Calculations with PBE, carried out in Elk, yielded the density of states near the Fermi level and Fermi velocity of the 15 crystals that contain silver shown in the table. The structures used had been relaxed beforehand with PBEsol.

| crystal | structure | DOS within 0.2 eV of the Fermi level (states/eV per atom) | mean Fermi velocity (×10⁵ m/s) |
|---|---|---|---|
| InAg | P3m1 | 0.32 | 10.3 |
| In2CuAg | P-3m1 | 0.42 | 10.4 |
| AgAs | NiAs type | 0.43 | 7.2 |
| AgPd3 | I4/mmm | 1.27 | 2.5 |
| AgW | Cmmm | 0.67 | 5.8 |
| TiAgPdSi | F-43m | 0.64 | 2.6 |
| AgMo | Cmmm | 0.67 | 5.7 |
| AgRu3 | P4/mmm | 1.27 | 3.7 |
| Ag3Sb | Cu3Au type | 0.27 | 11.1 |
| AgMo | R-3m | 0.74 | 6.0 |
| MgCdAg2 | Heusler | 0.26 | 13.8 |
| Ag2O | CdI2 type | 0.63 | 3.8 |
| LaAg2 | P6/mmm | 0.90 | 4.1 |
| AgAu2 | Immm | 0.26 | 12.2 |
| TiAlAg2 | P4mm | 0.61 | 3.9 |

In most cases, the Fermi velocity is lower where the density of states near the Fermi level is higher. An exception is formed by AgMo (R-3m) and Ag2O: AgMo (R-3m) has the higher density of states near the Fermi level (0.74 states/eV per atom against 0.63 states/eV per atom), yet its Fermi velocity is higher (6.0 ×10⁵ m/s against 3.8 ×10⁵ m/s).